### Crystals that contain zinc: elastic constant C44 and density

The table lists the elastic constant C44 and density of 12 crystals that contain zinc, calculated with PBE+D3 in CP2K 2026.2. The mean atomic mass follows directly from the formula and is not a calculated value.

| crystal | structure | mean atomic mass (u) | C44 (GPa) | density (g/cm³) |
|---|---|---|---|---|
| Li3Zn | Fm-3m | 22 | 19.3 | 2.252 |
| Mg3ZnS4 | Pm-3m | 33 | 57.9 | 3.147 |
| Cs2CaZnBr6 | Fm-3m | 85 | 15.4 | 4.150 |
| ZnIn2S4 | I-4 | 60 | 30.0 | 4.222 |
| Mg3ZnSe4 | Pm-3m | 57 | 45.7 | 4.603 |
| ZnSiN2 | R3m | 30 | 72.5 | 4.736 |
| ZnCdSe2 | P3m1 | 84 | 15.5 | 5.399 |
| ZnCdTe2 | P3m1 | 108 | 13.2 | 5.620 |
| ZnGeN2 | R3m | 42 | 66.2 | 5.778 |
| ZnSnN2 | P-4m2 | 53 | 93.0 | 6.312 |
| Sr2Zn4InTl | R-3m | 94 | 14.2 | 6.740 |
| ZnHg2Te3 | I-4m2 | 142 | 20.1 | 7.076 |

Crystals with a higher mean atomic mass mostly have a lower elastic constant C44. An exception: ZnSnN2 has a higher mean atomic mass than Li3Zn (53 u against 22 u), and still its elastic constant C44 of 93.0 GPa is higher than that of Li3Zn, 19.3 GPa.